For 10 films that contain sulfur, the electron affinity, ionisation energy, band gap and mean nearest-neighbour distance were calculated with PBE, using GPAW 26.7.0. The table collects the results.

\begin{tabular}{lrrrrrr}
\hline
crystal & crystal structure & film & electron affinity (eV) & ionisation energy (eV) & band gap (eV) & mean nearest-neighbour distance (Å) \\
\hline
Na2S(010) & Pnma & 8.6 Å & 2.1 & 3.977 & 1.9 & 2.71 \\
Na2SO4(001) & Fddd & 6.2 Å & 2.4 & 6.986 & 4.6 & 1.74 \\
SnPbTeS(010) & Cm & 4.4 Å & 3.4 & 4.711 & 1.3 & 2.74 \\
Zn2CdS3(100) & I-4m2 & 3.9 Å & 3.6 & 5.962 & 2.4 & 2.31 \\
GeSnTeS(010) & Cm & 4.2 Å & 3.8 & 4.860 & 1.1 & 2.61 \\
SnS(010) & Pnma & 8.0 Å & 4.0 & 5.049 & 1.0 & 2.56 \\
NaNbS2(10-10) & P6\_3/mmc & 5.9 Å & 4.0 & 4.236 & 0.2 & 2.53 \\
CdS(11-20) & wurtzite & 6.3 Å & 4.1 & 6.090 & 2.0 & 2.50 \\
LiPS3(110) & C2/m & 22.5 Å & 4.5 & 6.428 & 1.9 & 2.14 \\
CuAgAs2S2(100) & Pmn2\_1 & 3.9 Å & 4.8 & 5.106 & 0.4 & 2.28 \\
\hline
\end{tabular}

There is a tendency for the ionisation energy to be lower in crystals whose mean nearest-neighbour distance is larger. Compare GeSnTeS(010) with NaNbS2(10-10): a larger mean nearest-neighbour distance for GeSnTeS(010) (2.61 Å against 2.53 Å) comes with a higher ionisation energy (4.860 eV against 4.236 eV). The mean nearest-neighbour distance hardly separates NaNbS2(10-10) from CdS(11-20) (2.53 Å against 2.50 Å). Their ionisation energies, 4.236 eV and 6.090 eV, differ clearly.